We report the electron affinity, band gap and mean nearest-neighbour distance of 10 films that contain selenium, calculated at the r2SCAN level with GPAW.

```
crystal          crystal structure    film  electron affinity (eV)  band gap (eV)  mean nearest-neighbour distance (Å)
Ga2SeS(110)                 Pmn2_1  10.4 Å                     4.1           1.77                               2.3371
SrMgSe2(110)                P4/mmm  11.8 Å                     2.9           1.79                               2.8062
HgSe(110)              zinc blende   8.7 Å                     4.7           0.87                               2.6049
BaSe(001)                rock salt  13.3 Å                     2.1           2.30                               3.2733
MgPbTeSe(11-20)                R3m   4.3 Å                     3.1           2.28                               2.6819
HfTiSe4(010)                P2_1/m   7.7 Å                     5.2           1.01                               2.4562
PbSe(001)                rock salt   9.3 Å                     3.6           1.04                               2.9842
CaSe(110)                rock salt   8.3 Å                     2.2           2.50                               2.8575
TlSe(101)                   I4/mcm   8.1 Å                     4.0           1.16                               2.7406
ZnSe(10-10)               wurtzite  14.0 Å                     3.7           2.18                               2.4056
```

Crystals with a larger band gap tend to have a smaller electron affinity. For Ga2SeS(110) and PbSe(001) the pattern is reversed: Ga2SeS(110) leads in band gap (1.77 eV against 1.04 eV), yet its electron affinity is larger (4.1 eV against 3.6 eV). The band gap ranges from 0.87 eV for HgSe(110) to 2.50 eV for CaSe(110).